# Computed density, minimum direct gap and volume per atom for a set of crystals that contain tellurium

Listed here are 11 crystals that contain tellurium together with their density, minimum direct gap and volume per atom, as calculated in CP2K at the PBE+D3(BJ) level. Unlike the other columns, the mean atomic mass is fixed by the formula and was not calculated.

```
crystal             density (g/cm³)  minimum direct gap (eV)  volume per atom (Å³)  mean atomic mass (u)
MgPb5Te3Se3 (P3m1)             5.94                    1.073                39.157                 140.0
Bi3SbTe6 (Pm)                  7.41                    0.204                33.921                 151.4
Cd3Te2Se (P3m1)                5.63                    0.279                33.022                 111.9
ZnCd2Te3 (I-4m2)               5.66                    0.841                32.880                 112.2
La4Te3S3 (R3m)                 5.27                    0.964                32.590                 103.5
ZnCdTe2 (I-42d)                5.67                    0.981                31.685                 108.2
NaSbTe2 (R-3m)                 5.38                    0.989                30.865                 100.0
CdTe (P3_121)                  6.58                    0.663                30.284                 120.0
MgZn3Te4 (Amm2)                5.14                    1.273                29.539                  91.4
ZnTe (P6_3mc)                  5.60                    1.309                28.614                  96.5
TeO2 (P4_32_12)                5.96                    2.485                14.815                  53.2
```

Crystals with a larger minimum direct gap generally have a lower mean atomic mass, though not without exception. MgPb5Te3Se3 and Cd3Te2Se run against this trend. The minimum direct gap of MgPb5Te3Se3 is larger (1.073 eV versus 0.279 eV), while its mean atomic mass is higher (140.0 u versus 111.9 u).